## Computed values for crystals that contain fluorine: densities of states near the Fermi level

For 9 crystals that contain fluorine, we collect here the densities of states near the Fermi level as calculated with r2SCAN using VASP. The structures used here come from a prior relaxation with PBE. The mean atomic mass is included for reference. It follows from the formula and is not an outcome of the calculations.

```
crystal            structure  DOS within 0.2 eV of the Fermi level (states/eV per atom)  mean atomic mass (u)
Pb2PF                   R-3m                                                       0.02                116.09
Ba2Hf2N3F3              P4mm                                                       0.11                 73.07
Ba2Ru2N3F3              Fmm2                                                       0.16                 57.58
CsTlF3      cubic perovskite                                                       0.19                 78.86
KAgF3                 I4/mcm                                                       0.25                 40.79
BaCuSbF               P4/nmm                                                       0.34                 85.41
Na2VF6                 P-31m                                                       0.61                 23.43
MgPdF4                  Cmmm                                                       0.91                 34.45
ZrCoF6                 Fm-3m                                                       0.91                 33.02
```

The density of states near the Fermi level and the mean atomic mass tend to run counter to each other, with a higher density of states near the Fermi level generally accompanied by a lower mean atomic mass. BaCuSbF does not fit this tendency: its density of states near the Fermi level is higher than that of Ba2Ru2N3F3 (0.34 states/eV per atom against 0.16 states/eV per atom), yet its mean atomic mass is higher (85.41 u against 57.58 u).